Here we look at 7 films that contain zinc. For each one, the table gives the minimum direct gap, electron affinity and ionisation energy, calculated with PBEsol using VASP. Before these calculations, the crystal structures had been relaxed with PBE.

```
crystal          crystal structure    film  minimum direct gap (eV)  electron affinity (eV)  ionisation energy (eV)
Mg2ZnO3(001)                  Immm   4.5 Å                    0.376                    3.59                     4.0
Mg3ZnO4(11-20)                R-3m   7.6 Å                    1.263                    3.44                     4.7
Zn4CdTe5(100)                I-4m2   8.9 Å                    1.534                    3.71                     5.2
ScZnInO4(11-20)                R3m   8.6 Å                    1.713                    3.73                     5.4
ZnO(11-20)                wurtzite   9.9 Å                    1.197                    4.98                     6.2
ZnHgO2(11-20)                 P3m1   6.8 Å                    1.218                    5.10                     6.2
ZnSO4(100)                     I-4  10.0 Å                    4.261                    4.09                     8.3
```

Among these crystals, the ionisation energy is highest for ZnSO4(100), where it reaches 8.3 eV. It is lowest for Mg2ZnO3(001), at 4.0 eV. In this table, a higher ionisation energy mostly comes with a larger electron affinity. We should read this as a tendency, since not every pair of crystals follows it. One exception is given by ZnSO4(100) and ZnHgO2(11-20), with values of ionisation energy of 8.3 eV and 6.2 eV and values of electron affinity of 4.09 eV and 5.10 eV. Here the crystal with the higher ionisation energy, ZnSO4(100), has the smaller electron affinity.